Listed below are 14 crystals of four elements. Their formation energy and volume per atom were calculated in VASP 6.6.1 with LDA. Mean atomic mass follows from the formula, not from the calculations.

\begin{tabular}{lrrrr}
\hline
crystal & structure & formation energy (eV/atom) & volume per atom (Å³) & mean atomic mass (u) \\
\hline
Si4Ge4SnC & R3m & 0.293 & 19.829 & 53.36 \\
In4Sb2AsP & Aem2 & -0.131 & 29.675 & 101.09 \\
GeSnSeS & P4/mmm & -0.313 & 22.374 & 75.59 \\
YInAg2Te4 & I-4 & -0.413 & 33.279 & 116.23 \\
Pd4Ge2SnPb & Cc & -0.461 & 17.404 & 112.11 \\
Cu2ZnSnS4 & I-42m & -0.566 & 18.950 & 54.93 \\
Al8Co3Ni4Rh & P4/mmm & -0.736 & 11.462 & 45.65 \\
MgZnSeS & P3m1 & -1.049 & 21.809 & 50.18 \\
CdCuSn2O4 & Pm & -1.187 & 16.153 & 59.67 \\
Ca4SiIBr3 & P-43m & -1.353 & 35.093 & 61.67 \\
CsLuNiO3 & Imm2 & -1.958 & 13.822 & 69.09 \\
KLi4TaO5 & P-1 & -2.610 & 10.328 & 29.80 \\
LaYCo2O6 & R32 & -2.669 & 10.131 & 44.17 \\
Hf2WMoO10 & Pm & -2.921 & 12.376 & 56.91 \\
\hline
\end{tabular}

Mean atomic mass and volume per atom tend to rise together in this table. Against the trend, CsLuNiO3 has a higher mean atomic mass than MgZnSeS, 69.09 u against 50.18 u, while its volume per atom of 13.822 Å³ is smaller than the 21.809 Å³ of MgZnSeS.